Crystals that contain tin compared by band gap and effective electron mass

Using LDA in SIESTA, band gap and effective electron mass were calculated for 10 crystals that contain tin, and the table gives the results. The crystal structures were relaxed beforehand with another method, PBEsol.

| crystal | structure | band gap (eV) | electron mass (mₑ) |
|---|---|---|---|
| Si4GeSn | C222 | 0.3 | 0.274 |
| Cs2Sn2BrCl5 | Cmmm | 0.5 | 0.111 |
| TiMn2SnO6 | R3 | 0.6 | 0.428 |
| Hf2CoAuSn2 | R3m | 0.8 | 1.054 |
| AlInSn2O6 | R3 | 1.1 | 1.456 |
| Ba2TiSnO6 | Pmm2 | 1.9 | 0.356 |
| ZrSnPb2O6 | P4mm | 2.2 | 0.407 |
| Ba2SnO4 | I4/mmm | 2.6 | 0.384 |
| BaSrSnO4 | Cmc2_1 | 2.6 | 0.399 |
| Mg2SiSnO6 | R3 | 3.5 | 0.378 |

Comparing the band gap with the effective electron mass row by row gives no clear pattern. Looking at the effective electron mass alone, the range runs from 0.111 mₑ for Cs2Sn2BrCl5 to 1.456 mₑ for AlInSn2O6. With LDA, calculated band gaps usually come out smaller than measured values.